# Change in volume per atom and distance to the site's neighbours of point defects in crystals that contain germanium

What this table holds is the change in volume per atom and distance to the site's neighbours of 18 point defects in crystals that contain germanium. None of it is measured: every value comes from MACE-MPA-0+D3(BJ) calculations run in MACE.

| crystal | crystal structure | defect | change in volume (%) | mean distance to neighbours (Å) |
|---|---|---|---|---|
| Si3Ge3N8 | R3 | Bi-doped, cell of 28 atoms | 4.9 | 2.1818 |
| GeS2 | Ibam | Bi-doped, cell of 36 atoms | 2.8 | 2.6668 |
| Si2GeO6 | C2 | 12.5% Ga | 2.7 | 1.8311 |
| Si2GeN4 | Pm | 12.5% C | 2.3 | 1.8314 |
| Si5GeN8 | Pm | S-doped, cell of 42 atoms | 2.3 | 2.0984 |
| SiGe5N8 | Pm | Sb-doped, cell of 28 atoms | 2.2 | 1.9599 |
| MgTiAu2Ge2 | R3m | Sb-doped, cell of 24 atoms | 2.1 | 2.9855 |
| Si2GeC | I-42d | Sb-doped, cell of 32 atoms | 2.0 | 2.5548 |
| BeCdGe2P4 | I-4 | Pb-doped, cell of 40 atoms | 1.8 | 2.6356 |
| Si4GeC5 | I-4m2 | Sb-doped, cell of 50 atoms | 1.5 | 2.1004 |
| Ti4Pt4SiGe3 | Amm2 | Hf-doped, cell of 24 atoms | 1.3 | 2.6163 |
| ZnCu2GeS4 | I-42m | 5% Cl | 1.0 | 2.5765 |
| ZrGePb2O6 | I4mm | 8.33% N | 0.6 | 2.0102 |
| Zn2GeSnN4 | Pc | 6.25% C | 0.4 | 2.0358 |
| Ge3Sn | P3m1 | 12.5% In | 0.3 | 2.5966 |
| Ge2SiN4 | I-42d | Al-doped, cell of 28 atoms | -0.9 | 1.8680 |
| GeSnSe4 | I-4 | 20% Al | -2.6 | 2.3962 |
| GeSn2N4 | Pm | 25% Al | -7.4 | 1.9104 |

Bi-doped Si3Ge3N8 comes out with the largest change in volume per atom in the table, 4.9 %, while GeSn2N4 with 25% Al has the smallest, -7.4 %. As far as this table goes, the distance to the site's neighbours and the change in volume per atom have no clear connection. The 4 crystals that contain tin have a mean change in volume per atom of -2.3 %, while the others average 1.9 %.